Mean nearest-neighbour distance and maximum zone-centre phonon frequency without LO shift for crystals that contain lead

This table holds mean nearest-neighbour distance and maximum zone-centre phonon frequency without LO shift of 14 crystals that contain lead. None of it is measured. I calculated everything with SevenNet-0 in SevenNet.

| crystal | structure | mean nearest-neighbour distance (Å) | max. phonon at Γ, no LO shift (cm⁻¹) |
|---|---|---|---|
| V10Si3Pb3 | P-62m | 2.47 | 413.11 |
| Zr3Cu4Pb2 | P-62m | 2.61 | 196.40 |
| HfCd2PbO6 | I4/m | 2.14 | 783.29 |
| CaFePb2O4 | Pmmm | 2.20 | 532.48 |
| Ru2Pb3O7 | I4/mmm | 2.16 | 469.84 |
| BaHf2PbO6 | P4/mmm | 2.26 | 730.21 |
| Ca2PbBr6 | P-3m1 | 3.09 | 169.81 |
| Sr2NbPbO6 | P4/mmm | 2.24 | 662.74 |
| TiNbPb2O6 | I4mm | 2.11 | 649.77 |
| Li4AuPd3Pb4 | C222 | 2.81 | 199.21 |
| Pb6Te5O | C2/m | 2.97 | 324.75 |
| NaLaPb2O6 | Amm2 | 2.22 | 586.04 |
| FePbCO2 | P4/mmm | 2.09 | 473.39 |
| ZrFe2PbO6 | R32 | 2.04 | 665.08 |

Of all entries, HfCd2PbO6 has the highest maximum zone-centre phonon frequency without LO shift (783.29 cm⁻¹) and Ca2PbBr6 the lowest (169.81 cm⁻¹). The mean nearest-neighbour distance and the maximum zone-centre phonon frequency without LO shift tend to move in opposite directions here. BaHf2PbO6 and FePbCO2 go against this. BaHf2PbO6 has the larger mean nearest-neighbour distance (2.26 Å against 2.09 Å), yet its maximum zone-centre phonon frequency without LO shift is higher: 730.21 cm⁻¹ against 473.39 cm⁻¹. I also find Sr2NbPbO6 and Ru2Pb3O7 out of line. With 2.24 Å for Sr2NbPbO6 and 2.16 Å for Ru2Pb3O7, Sr2NbPbO6 has the larger mean nearest-neighbour distance. Its maximum zone-centre phonon frequency without LO shift, 662.74 cm⁻¹, is still higher than that of Ru2Pb3O7, 469.84 cm⁻¹. For HfCd2PbO6 and Ru2Pb3O7 the mean nearest-neighbour distance is almost equal (2.14 Å, 2.16 Å). Their maximum zone-centre phonon frequencies without LO shift differ clearly, 783.29 cm⁻¹ and 469.84 cm⁻¹. I split the table: 10 crystals contain oxygen, with a mean maximum zone-centre phonon frequency without LO shift of 587.76 cm⁻¹. The rest have a mean of 244.63 cm⁻¹.